# Elastic constant C11, elastic constant C33 and bulk modulus of crystals that contain nitrogen

This table records the elastic constant C11, elastic constant C33 and bulk modulus obtained for 14 crystals that contain nitrogen. All values were calculated with PET-OMat-S in UPET 0.3.1. It was not shown by calculations of this kind that all of these crystals can be made, and some exist only on paper.

| crystal | structure | C11 (GPa) | C33 (GPa) | bulk modulus (GPa) |
|---|---|---|---|---|
| TaW2N3 | R32 | 605 | 569.1 | 345 |
| TaN | P6_3/mmc | 595 | 677.1 | 337 |
| HfV2WN4 | P3m1 | 570 | 695.4 | 308 |
| HfMoN2 | P-6 | 430 | 543.3 | 274 |
| Cr4WMo3N8 | P-3m1 | 412 | 654.7 | 270 |
| Ti3CrMoN5 | I4mm | 439 | 500.6 | 267 |
| Hf7CN6 | R-3m | 435 | 406.0 | 251 |
| ZrHf5N6 | P-3m1 | 420 | 386.3 | 250 |
| Zr4Ta2CN5 | P3m1 | 389 | 478.9 | 240 |
| HfNbN | P4/nmm | 327 | 365.9 | 210 |
| Ti3CN | R-3 | 334 | 367.6 | 193 |
| Zr8N5 | P-4m2 | 306 | 247.5 | 164 |
| Ti4BS2N | P-3m1 | 277 | 310.9 | 162 |
| Al4PN3 | P3m1 | 239 | 288.2 | 142 |

TaW2N3 had the highest bulk modulus in the table (345 GPa), and Al4PN3 had the lowest bulk modulus (142 GPa). As a tendency, the elastic constant C11 was higher for crystals with a higher bulk modulus.

One exception was HfMoN2: its bulk modulus was higher than that of Ti3CrMoN5 (274 GPa against 267 GPa), yet its elastic constant C11 was lower (430 GPa against 439 GPa). The mean bulk modulus was 308 GPa for the 3 crystals that contain tungsten, and 226 GPa for the rest.